# Computed density of states near the Fermi level, Fermi velocity and mean nearest-neighbour distance of crystals of two elements

For 9 crystals of two elements, the density of states near the Fermi level, Fermi velocity and mean nearest-neighbour distance were computed at the PBEsol level with VASP 6.6.1. The values are given in the table. Unlike the other columns, the mean atomic mass was derived from the formula rather than calculated.

| crystal | structure | DOS within 0.2 eV of the Fermi level (states/eV per atom) | mean Fermi velocity (×10⁵ m/s) | mean nearest-neighbour distance (Å) | mean atomic mass (u) |
|---|---|---|---|---|---|
| FeB | Cmcm | 0.80 | 2.531 | 1.96 | 33 |
| WC | Cmcm | 0.42 | 7.126 | 2.13 | 98 |
| MnAl2 | fluorite | 0.80 | 4.371 | 2.53 | 36 |
| VRe3 | Cmmm | 0.91 | 5.272 | 2.59 | 152 |
| LaNi | Cmcm | 0.83 | 3.965 | 2.80 | 99 |
| ScAl | Fd-3m | 1.25 | 2.917 | 2.91 | 36 |
| BiSe3 | R3m | 0.70 | 6.229 | 2.91 | 111 |
| LiHg3 | Cu3Au type | 0.32 | 11.750 | 3.08 | 152 |
| AuSb3 | I4/mmm | 0.61 | 9.279 | 3.09 | 141 |

The highest Fermi velocity in the table was found for LiHg3, at 11.750 ×10⁵ m/s, and the lowest for FeB, at 2.531 ×10⁵ m/s. The data showed a general tendency for the Fermi velocity to be lower where the density of states near the Fermi level was higher. One deviation concerned VRe3 and FeB. Although VRe3 had the higher density of states near the Fermi level, with 0.91 states/eV per atom against 0.80 states/eV per atom, its Fermi velocity (5.272 ×10⁵ m/s) was higher than that of FeB (2.531 ×10⁵ m/s).